Computed mean nearest-neighbour distance, effective electron mass and density for crystals of space group Amm2

Here are the mean nearest-neighbour distance, effective electron mass and density of 19 crystals of space group Amm2. None of these values is taken from experiment: each comes from my own r2SCAN calculation in VASP.

| crystal | mean nearest-neighbour distance (Å) | electron mass (mₑ) | density (g/cm³) |
|---|---|---|---|
| MgCd3S4 | 2.50 | 0.19 | 4.1 |
| MgZn2CdO4 | 1.99 | 0.23 | 5.1 |
| ZnCdSn4O10 | 2.03 | 0.23 | 6.2 |
| MgSn3O4 | 2.09 | 0.30 | 5.7 |
| SnP2H5CI3 | 1.85 | 0.31 | 3.1 |
| Sc6AlIn3N10 | 2.20 | 0.33 | 5.6 |
| ZrHfPb2O6 | 2.10 | 0.35 | 9.0 |
| Hf2SnPbO6 | 2.07 | 0.35 | 9.1 |
| MgSiAs2O8 | 1.72 | 0.41 | 4.1 |
| AlGaIn6Se8 | 2.61 | 0.44 | 5.2 |
| ZrSn2Pb3O9 | 2.11 | 0.46 | 8.6 |
| Sr2TiPbO6 | 2.08 | 0.50 | 6.3 |
| K6SbPTe8 | 2.93 | 0.52 | 3.8 |
| NbPb2BiO6 | 2.07 | 0.58 | 7.9 |
| Na2AlGaF8 | 1.91 | 0.62 | 3.3 |
| KLaTi2O6 | 2.09 | 0.69 | 5.1 |
| Ta2NbTl3B2O12 | 1.85 | 0.73 | 7.9 |
| Sr3ZrHfTiO9 | 2.13 | 0.80 | 6.0 |
| TaVFe2O8 | 1.80 | 1.79 | 5.3 |

I find the largest mean nearest-neighbour distance for K6SbPTe8 (2.93 Å) and the smallest for MgSiAs2O8 (1.72 Å). Knowing the effective electron mass of a crystal in this table tells me little about its mean nearest-neighbour distance.